**Mean nearest-neighbour distance and work function of films with (11-20) faces that contain silver**

The table lists the mean nearest-neighbour distance and work function of 15 films with (11-20) faces that contain silver, all calculated with PBEsol in the unnamed plane-wave code.

```
crystal            crystal structure                     film  mean nearest-neighbour distance (Å)  work function (eV)
BaAgBi(11-20)               P6_3/mmc                    7.4 Å                                3.004               3.639
Y4InAgHg2(11-20)                R-3m                   12.9 Å                                3.083               3.657
Ba2Ag2BiP(11-20)               P-6m2                    7.1 Å                                2.820               3.661
Li4InAg2Bi(11-20)                R3m                    9.3 Å                                2.740               3.919
AgSnBi(11-20)                   R-3m                    6.7 Å                                2.794               4.089
Zn2Al21Ag5(11-20)                  –  10 Å, Zn at the surface                                2.719               4.137
Al3Ag(11-20)                       –  10 Å, Ag at the surface                                2.728               4.179
Al21Ag5Hg2(11-20)                  –  10 Å, Hg at the surface                                2.737               4.275
AgPtBi2(11-20)                 P-3m1                    8.9 Å                                2.760               4.386
CoCuAg(11-20)                   P3m1                    5.3 Å                                2.410               4.407
Ag(11-20)                   P6_3/mmc                    4.3 Å                                2.779               4.411
CoCu2Ag(11-20)                 P-6m2                    7.8 Å                                2.433               4.418
CoAgO2(11-20)               P6_3/mmc                    5.7 Å                                1.891               4.475
Cu4Ag3Pt(11-20)                  R3m                    6.8 Å                                2.540               4.521
Ag6TeO6(11-20)                   R-3                    5.1 Å                                2.044               5.041
```

- Y4InAgHg2(11-20) has the largest mean nearest-neighbour distance in the table, 3.083 Å, and CoAgO2(11-20) the smallest, 1.891 Å.
- A larger mean nearest-neighbour distance usually goes with a smaller work function, although the trend is not strict.
- Compare Ag(11-20) with Zn2Al21Ag5(11-20): the mean nearest-neighbour distance of Ag(11-20), 2.779 Å, exceeds that of Zn2Al21Ag5(11-20), 2.719 Å, yet the work function of Ag(11-20), 4.411 eV, is larger than the 4.137 eV of Zn2Al21Ag5(11-20).
- Ba2Ag2BiP(11-20) and Ag(11-20) have nearly the same mean nearest-neighbour distance, 2.820 Å and 2.779 Å, but their work function differs clearly: 3.661 eV against 4.411 eV.